For 11 crystals that contain indium, the minimum optical phonon frequency and longitudinal speed of sound were calculated in MACE 0.3.16 at the MACE-MPA-0 level and are listed below.

| crystal | min. optical phonon at Γ (cm⁻¹) | longitudinal speed of sound (km/s) |
|---|---|---|
| GaIn3BiAs3 (Amm2) | 25 | 3.3 |
| Ga3In2Sb5 (R3m) | 29 | 3.7 |
| AlIn2AuSb4 (P-4m2) | 34 | 3.3 |
| GaIn4Sb4As (Cm) | 41 | 3.6 |
| Ga3In5Ir4 (P-43m) | 43 | 3.3 |
| GaIn2Sb2P (Imm2) | 44 | 3.9 |
| GaIn4N5 (R-3m) | 45 | 6.0 |
| In6As3P2N (P31m) | 50 | 4.2 |
| AlInCu2O4 (C2/m) | 81 | 6.1 |
| YSc4InN6 (Pm) | 108 | 8.1 |
| AlIn3N4 (P-43m) | 115 | 5.9 |

Minimum optical phonon frequency ranges from 25 cm⁻¹ for GaIn3BiAs3 up to 115 cm⁻¹ for AlIn3N4. Where minimum optical phonon frequency is higher, longitudinal speed of sound is usually higher too.

One exception: Ga3In5Ir4 has the higher minimum optical phonon frequency (43 cm⁻¹ against 29 cm⁻¹ for Ga3In2Sb5), yet its longitudinal speed of sound (3.3 km/s) is lower than that of Ga3In2Sb5 (3.7 km/s). For the 6 entries that contain gallium, the mean minimum optical phonon frequency comes to 38 cm⁻¹. For the rest it is 78 cm⁻¹.